This table holds calculated longitudinal speed of sound and volume per atom for 13 crystals of space group Imm2. The method is PET-MAD-S 1.6, the program UPET.

```
crystal,longitudinal speed of sound (km/s),volume per atom (Å³)
TiAg3,4.0,17.0
HfTaNbC3,6.4,11.5
ZrHfTiN3,6.8,11.2
AlWMo2,5.7,15.5
GeSn5C4,5.4,17.9
Ba4LiAuPt2As4,3.6,26.5
Na3LiAgBr2Cl3,3.9,22.5
Al2Ga3Sb3P2,4.8,25.3
In5Sb2As3,3.8,30.9
Nb2AsP,6.3,16.8
TaNbC2,5.7,11.6
Si4GeC,7.8,16.7
Mg3CdHgSe5,3.8,27.5
```

Crystals with a larger volume per atom mostly have a lower longitudinal speed of sound. One exception is Si4GeC. Its volume per atom is larger than that of HfTaNbC3, 16.7 Å³ against 11.5 Å³, but its longitudinal speed of sound is higher, 7.8 km/s against 6.4 km/s.

The highest longitudinal speed of sound in the table belongs to Si4GeC, 7.8 km/s, the lowest to Ba4LiAuPt2As4, 3.6 km/s. The volume per atom hardly differs between TiAg3 (17.0 Å³) and Nb2AsP (16.8 Å³), while the longitudinal speed of sound does (4.0 km/s against 6.3 km/s).